## Calculated band gap and density for crystals that contain cadmium

The band gap and density shown here for 12 crystals that contain cadmium come from PBE calculations run in GPAW.

```
crystal,structure,band gap (eV),density (g/cm³)
Zn3CdSe4,P-43m,0.933,5.2
Cd3Pt3Sn2,Pmm2,0.000,11.2
CdNiS2,P3m1,0.000,4.7
Na4Li2CdCl8,I4/mmm,4.148,2.4
Cd5HgSe3S3,Pm,0.422,5.4
Cd8TeSe7,P3m1,0.480,5.4
TiCdNiCu,P4mm,0.000,7.8
HgCdTe2,R3m,0.000,6.5
Mg2CdO3,Immm,1.646,5.2
GaCd2Ni3,P4/mmm,0.000,9.1
MgZn2CdSn2O8,Pm,0.963,5.9
CdSn2Te3,P-3m1,0.000,6.5
```

Crystals with a larger band gap mostly have a lower density. Compared with CdNiS2, MgZn2CdSn2O8 has the larger band gap (0.963 eV against 0.000 eV), yet its density, at 5.9 g/cm³ against 4.7 g/cm³, is higher. Density ranges from 2.4 g/cm³ for Na4Li2CdCl8 to 11.2 g/cm³ for Cd3Pt3Sn2.

Typically, PBE slightly overestimates volumes and therefore slightly underestimates densities. Some of these crystals exist only on paper, and calculations like these cannot show whether all of them can be made.